Each row of the table is one of 18 films with (100) faces, with its mean nearest-neighbour distance and surface energy as obtained from MACE-MPA-0+D3(BJ) calculations in MACE 0.3.16.

```json
[
  {"crystal": "HgTe(100)", "crystal structure": "zinc blende", "film": "6.9 Å", "mean nearest-neighbour distance (Å)": 2.7977, "surface energy (J/m²)": 0.27},
  {"crystal": "BaTeS2(100)", "crystal structure": "P-42_1m", "film": "14.4 Å", "mean nearest-neighbour distance (Å)": 2.6567, "surface energy (J/m²)": 0.53},
  {"crystal": "CdSeO4(100)", "crystal structure": "Pmn2_1", "film": "13.1 Å", "mean nearest-neighbour distance (Å)": 1.7680, "surface energy (J/m²)": 0.56},
  {"crystal": "MgGeO3(100)", "crystal structure": "C2/m", "film": "18.5 Å", "mean nearest-neighbour distance (Å)": 1.8200, "surface energy (J/m²)": 0.59},
  {"crystal": "K4IrO4(100)", "crystal structure": "I4/m", "film": "15.6 Å", "mean nearest-neighbour distance (Å)": 2.2397, "surface energy (J/m²)": 0.67},
  {"crystal": "CuBiSeO(100)", "crystal structure": "P4/nmm", "film": "5.9 Å", "mean nearest-neighbour distance (Å)": 2.3186, "surface energy (J/m²)": 0.80},
  {"crystal": "HfTiO4(100)", "crystal structure": "C2", "film": "4.9 Å", "mean nearest-neighbour distance (Å)": 1.8849, "surface energy (J/m²)": 0.97},
  {"crystal": "Al2O3(100)", "crystal structure": "C2/m", "film": "11.6 Å", "mean nearest-neighbour distance (Å)": 1.7949, "surface energy (J/m²)": 0.97},
  {"crystal": "HfSiO4(100)", "crystal structure": "Pmn2_1", "film": "8.9 Å", "mean nearest-neighbour distance (Å)": 1.8018, "surface energy (J/m²)": 1.26},
  {"crystal": "Mg2Zn3O5(100)", "crystal structure": "C2/m", "film": "6.8 Å", "mean nearest-neighbour distance (Å)": 2.0321, "surface energy (J/m²)": 1.35},
  {"crystal": "GeSnO4(100)", "crystal structure": "Cmmm", "film": "9.8 Å", "mean nearest-neighbour distance (Å)": 1.9174, "surface energy (J/m²)": 1.37},
  {"crystal": "In2O3(100)", "crystal structure": "Pbcn", "film": "8.0 Å", "mean nearest-neighbour distance (Å)": 2.1083, "surface energy (J/m²)": 1.40},
  {"crystal": "Sr2ZrSnO6(100)", "crystal structure": "I4/m", "film": "11.6 Å", "mean nearest-neighbour distance (Å)": 2.1385, "surface energy (J/m²)": 1.40},
  {"crystal": "Ti2O3(100)", "crystal structure": "Pnma", "film": "11.8 Å", "mean nearest-neighbour distance (Å)": 1.9971, "surface energy (J/m²)": 1.45},
  {"crystal": "HfO2(100)", "crystal structure": "rutile", "film": "7.2 Å", "mean nearest-neighbour distance (Å)": 2.0139, "surface energy (J/m²)": 1.46},
  {"crystal": "TiO2(100)", "crystal structure": "C2/m", "film": "11.6 Å", "mean nearest-neighbour distance (Å)": 1.8564, "surface energy (J/m²)": 1.52},
  {"crystal": "In3Ru(100)", "crystal structure": "P4_2/mnm", "film": "10.5 Å", "mean nearest-neighbour distance (Å)": 2.6892, "surface energy (J/m²)": 1.55},
  {"crystal": "ZrO2(100)", "crystal structure": "P4_2/nmc", "film": "9.0 Å", "mean nearest-neighbour distance (Å)": 2.0830, "surface energy (J/m²)": 1.64}
]
```

The mean nearest-neighbour distance ranges from 1.7680 Å for CdSeO4(100) to 2.7977 Å for HgTe(100). The values in the table do not show any clear tendency linking the surface energy with the mean nearest-neighbour distance.